**Calculated effective electron mass, estimated Vickers hardness and transverse speed of sound of crystals of space group Pm that contain phosphorus**

The table brings together 17 crystals of space group Pm that contain phosphorus and their effective electron mass, estimated Vickers hardness and transverse speed of sound, every figure the result of a calculation with PBEsol, run in VASP.

| crystal | electron mass (mₑ) | estimated Vickers hardness (GPa) | transverse speed of sound (km/s) |
|---|---|---|---|
| Al2In2SbAsP2 | 0.08 | 5 | 2.68 |
| B4PN3 | 0.42 | 39 | 8.87 |
| Al6As5P | 0.30 | 6 | 3.40 |
| Al4Sb2AsP | 0.34 | 5 | 3.03 |
| Al4Ga2Sb3P3 | 0.16 | 5 | 3.01 |
| Al4Ga2Sb3As2P | 0.08 | 5 | 2.83 |
| AlGa2In3P6 | 0.10 | 6 | 3.07 |
| Al4SbAs2P | 0.29 | 6 | 3.22 |
| Al3InP4 | 0.32 | 6 | 3.63 |
| Al7GaP8 | 0.33 | 7 | 4.18 |
| Al8As5P3 | 0.31 | 6 | 3.59 |
| Al3GaAs2P2 | 0.20 | 7 | 3.54 |
| Al3BAs2P2 | 0.36 | 8 | 3.94 |
| Al2In2AsP3 | 0.32 | 5 | 3.01 |
| Al3GaSb3P | 0.22 | 5 | 2.72 |
| Al2GaBP2N2 | 0.36 | 11 | 4.55 |
| Al4PN3 | 0.25 | 12 | 5.20 |

- The effective electron mass and the transverse speed of sound move together for most of these crystals, a larger effective electron mass generally coming with a higher transverse speed of sound.
- The comparison of Al4Sb2AsP with Al4PN3 goes against the trend. With 0.34 mₑ to 0.25 mₑ, Al4Sb2AsP has the larger effective electron mass, but with 3.03 km/s to 5.20 km/s, its transverse speed of sound is the lower of the two.
- Another pair that goes against the trend is Al2In2AsP3 and Al3GaAs2P2. Although Al2In2AsP3 has a larger effective electron mass (0.32 mₑ, against 0.20 mₑ for Al3GaAs2P2), its transverse speed of sound is lower: 3.01 km/s as opposed to 3.54 km/s.
- If the table is split in two, the 3 crystals that contain boron average 0.38 mₑ in effective electron mass, while the remaining ones average 0.24 mₑ.